Calculations with PBE in VASP gave the mean nearest-neighbour distances for 19 crystals that contain carbon, which are tabulated below. The column for mean atomic mass followed from the composition alone and did not depend on the calculations.

```json
[
  {"crystal": "Ta2SiC (P4/mmm)", "mean nearest-neighbour distance (Å)": 2.42, "mean atomic mass (u)": 100},
  {"crystal": "Ta3Nb3P5C (R32)", "mean nearest-neighbour distance (Å)": 2.32, "mean atomic mass (u)": 82},
  {"crystal": "Nb4PC2S (P-6m2)", "mean nearest-neighbour distance (Å)": 2.31, "mean atomic mass (u)": 57},
  {"crystal": "TaNb6C7 (P-6m2)", "mean nearest-neighbour distance (Å)": 2.27, "mean atomic mass (u)": 59},
  {"crystal": "ZrNb2CN2 (P-3m1)", "mean nearest-neighbour distance (Å)": 2.24, "mean atomic mass (u)": 53},
  {"crystal": "TaMoC2 (P-3m1)", "mean nearest-neighbour distance (Å)": 2.23, "mean atomic mass (u)": 75},
  {"crystal": "HfTa2CN2 (P3m1)", "mean nearest-neighbour distance (Å)": 2.22, "mean atomic mass (u)": 97},
  {"crystal": "Ti4AlC3 (P6_3/mmc)", "mean nearest-neighbour distance (Å)": 2.20, "mean atomic mass (u)": 32},
  {"crystal": "TaWMoC3 (P3m1)", "mean nearest-neighbour distance (Å)": 2.19, "mean atomic mass (u)": 83},
  {"crystal": "HfTi2CN2 (P-3m1)", "mean nearest-neighbour distance (Å)": 2.18, "mean atomic mass (u)": 52},
  {"crystal": "TiWCN (Pmm2)", "mean nearest-neighbour distance (Å)": 2.16, "mean atomic mass (u)": 64},
  {"crystal": "Ti2PbCN2 (P3m1)", "mean nearest-neighbour distance (Å)": 2.15, "mean atomic mass (u)": 57},
  {"crystal": "BaFeCO2 (P4/mmm)", "mean nearest-neighbour distance (Å)": 2.14, "mean atomic mass (u)": 47},
  {"crystal": "TaVC2 (P2/m)", "mean nearest-neighbour distance (Å)": 2.12, "mean atomic mass (u)": 64},
  {"crystal": "NbCrCN (R3m)", "mean nearest-neighbour distance (Å)": 2.10, "mean atomic mass (u)": 43},
  {"crystal": "TiVMoC2 (R3m)", "mean nearest-neighbour distance (Å)": 2.09, "mean atomic mass (u)": 44},
  {"crystal": "Si2Sn3C3 (P3m1)", "mean nearest-neighbour distance (Å)": 2.08, "mean atomic mass (u)": 56},
  {"crystal": "MoSi7C8 (R3m)", "mean nearest-neighbour distance (Å)": 1.90, "mean atomic mass (u)": 24},
  {"crystal": "Si4GeC5 (Cm)", "mean nearest-neighbour distance (Å)": 1.90, "mean atomic mass (u)": 25}
]
```

The crystals HfTa2CN2 and Ti4AlC3 had nearly the same mean nearest-neighbour distance (2.22 Å and 2.20 Å) but clearly different values of mean atomic mass (97 u and 32 u). The data showed a general tendency for the mean atomic mass to be higher where the mean nearest-neighbour distance was larger. The tendency did not hold for Nb4PC2S compared with TaWMoC3: with a larger mean nearest-neighbour distance (2.31 Å against 2.19 Å), Nb4PC2S had a lower mean atomic mass, 57 u against 83 u.